Calculated with PBE in VASP: maximum atomic spin moment, volume per atom and formation energy of 8 crystals that contain cobalt. The formula alone gives the mean atomic mass. It is not an output of the calculations.

| crystal | max. spin moment of an atom (μB) | volume per atom (Å³) | formation energy (eV/atom) | mean atomic mass (u) |
|---|---|---|---|---|
| MgCo6Si4Ge2 (P6/mmm) | 0.0 | 12.35 | -0.371 | 48.9 |
| Sc4Co4Si2Ge5 (I4/mmm) | 0.0 | 14.94 | -0.672 | 55.7 |
| Nb3Co4B7 (Cmcm) | 0.1 | 9.36 | -0.590 | 42.2 |
| Hf3Co3Ni (R-3) | 0.3 | 14.83 | -0.393 | 110.1 |
| Ca4LaCo5 (P2_1/m) | 1.1 | 22.55 | 0.086 | 59.4 |
| KCo3Sn3 (Pmmn) | 1.4 | 19.65 | 0.157 | 81.7 |
| Al2Co6Hg3 (P6_3/mcm) | 1.6 | 15.01 | 0.283 | 91.8 |
| Fe2CoNiPd2 (Amm2) | 3.0 | 12.86 | -0.024 | 73.7 |

Of all entries, Al2Co6Hg3 shows the highest formation energy (0.283 eV/atom) and Sc4Co4Si2Ge5 the lowest (-0.672 eV/atom). Mostly, the maximum atomic spin moment is larger in crystals whose formation energy is higher. The tendency does not always hold. For KCo3Sn3, the formation energy is higher than for Fe2CoNiPd2 (0.157 eV/atom against -0.024 eV/atom), and still its maximum atomic spin moment is smaller (1.4 μB against 3.0 μB).

Some of these crystals exist only on paper. Calculations like these cannot tell which of them can be made.